# Computed mean nearest-neighbour distance and density of states near the Fermi level, crystals of three elements

The following table holds calculated mean nearest-neighbour distance and density of states near the Fermi level for 9 crystals of three elements. We run all calculations with PBE in Quantum ESPRESSO 7.5.

```
crystal           mean nearest-neighbour distance (Å)  DOS within 0.2 eV of the Fermi level (states/eV per atom)
La3CoBr3 (Pm-3m)                                3.021                                                        1.1
InAlSb2 (Cm)                                    2.855                                                        0.4
ZrPtGe2 (Pmn2_1)                                2.613                                                        0.4
CdSnP2 (R3m)                                    2.533                                                        0.1
Nb2CN (P4/nmm)                                  2.207                                                        0.4
Sc5PN4 (I4/m)                                   2.204                                                        0.1
HfWN (Cm)                                       2.131                                                        0.3
PdCu3N (Pm-3m)                                  2.101                                                        0.1
ZrSiH3 (Cmcm)                                   1.866                                                        0.2
```

Of all crystals in the table, La3CoBr3 has the largest mean nearest-neighbour distance (3.021 Å) and ZrSiH3 the smallest (1.866 Å). The table shows a tendency for density of states near the Fermi level and mean nearest-neighbour distance to rise together. The tendency does not hold for HfWN and CdSnP2. With 0.3 states/eV per atom against 0.1 states/eV per atom, HfWN has the higher density of states near the Fermi level, yet its mean nearest-neighbour distance (2.131 Å) is smaller than that of CdSnP2 (2.533 Å).